**Surface energy, work function and density of states near the Fermi level in films that contain arsenic**

For 8 films that contain arsenic I give here the surface energy, work function and density of states near the Fermi level. The values come from my own calculations with LDA, run in SIESTA.

| crystal | crystal structure | film | surface energy (J/m²) | work function (eV) | DOS within 0.2 eV of the Fermi level (states/eV per atom) |
|---|---|---|---|---|---|
| BeGeAs2(11-20) | R3m | 5.7 Å | 1.04 | 5.5 | 0.3 |
| NiAs2(100) | Pnnm | 11.8 Å | 1.73 | 4.8 | 0.3 |
| CdSnAs2(11-20) | R-3m | 7.9 Å | 0.73 | 4.8 | 0.4 |
| ZrHfAs4(100) | Pmn2_1 | 5.5 Å | 1.59 | 4.6 | 0.4 |
| Nb2AsP(010) | Imm2 | 5.1 Å | 2.97 | 4.4 | 0.9 |
| BaRh2As2(101) | I4/mmm | 3.8 Å | 1.30 | 4.3 | 1.1 |
| CaMn2AsP(11-20) | P3m1 | 7.5 Å | 1.48 | 3.7 | 0.6 |
| NaTiAsCl(11-20) | R3m | 3.5 Å | 0.56 | 3.5 | 0.9 |

On the whole, the density of states near the Fermi level is lower where the work function is larger. Compare Nb2AsP(010) and CaMn2AsP(11-20). Although the work function of Nb2AsP(010) (4.4 eV) is larger than that of CaMn2AsP(11-20) (3.7 eV), the density of states near the Fermi level of Nb2AsP(010) (0.9 states/eV per atom) is higher than that of CaMn2AsP(11-20) (0.6 states/eV per atom).